### Results for crystals of space group P4_2/mnm: volume per atom and density

We calculate the volume per atom and density of 12 crystals of space group P4_2/mnm with r2SCAN, using VASP, and collect the values in the table below. The formula alone fixes the mean atomic mass, so this column is not a calculated result.

```
crystal,volume per atom (Å³),density (g/cm³),mean atomic mass (u)
Ga3Re,18.4,8.93,98.8
PbCl2,33.6,4.58,92.7
Ga3Ru,17.6,7.33,77.6
Ba3Si4,31.3,3.97,74.9
CdO,17.2,6.20,64.2
MgBi2O6,12.8,7.78,59.8
Nb2WO6,11.6,7.44,51.7
Nb2MoO6,11.6,6.03,42.0
CoF2,11.5,4.66,32.3
AlN,10.8,3.15,20.5
SiO2,7.8,4.27,20.0
MgC2,12.7,2.11,16.1
```

The largest volume per atom belongs to PbCl2 (33.6 Å³), the smallest to SiO2 (7.8 Å³). Ranking the crystals by volume per atom and by mean atomic mass gives broadly similar orders, with a larger volume per atom usually meaning a higher mean atomic mass. MgC2 departs from this tendency: its volume per atom is larger than that of CoF2 (12.7 Å³ against 11.5 Å³), yet its mean atomic mass is lower (16.1 u against 32.3 u). Averaged over the 5 crystals that contain oxygen, the volume per atom is 12.2 Å³, compared with 19.4 Å³ for the rest.